The table that follows gives calculated values of density, volume per atom and formation energy for 13 crystals of four elements. All calculations were run in VASP with PBE+D3(BJ).

```
crystal,structure,density (g/cm³),volume per atom (Å³),formation energy (eV/atom)
BiAsTe2S,R3m,6.934,27.355,-0.185
NbAlAs2I2,P2/m,5.766,25.127,-0.218
CdHgAsBr,P3m1,6.106,31.809,-0.241
InHgSeS,P-6m2,6.494,27.262,-0.244
Sn4TeSe3S4,P3m1,5.442,24.603,-0.390
Re2W2SeS7,P3m1,8.291,17.417,-0.630
NbReSe2S2,P3m1,7.327,18.929,-0.645
Ag2SiPbO4,Pmmm,8.451,12.649,-0.844
TaReW2S8,P-6m2,7.738,17.727,-0.849
VMo3Se3S5,P3m1,5.663,17.984,-0.879
TiVW2S8,Pmm2,5.763,17.361,-0.999
ZnCdP2O6,R3,3.727,14.957,-1.471
Al2SnPbO6,P-3m1,6.448,12.256,-2.012
```

Of the crystals listed, Ag2SiPbO4 has the highest density, at 8.451 g/cm³, and ZnCdP2O6 the lowest, at 3.727 g/cm³. The density gives little indication of the formation energy here.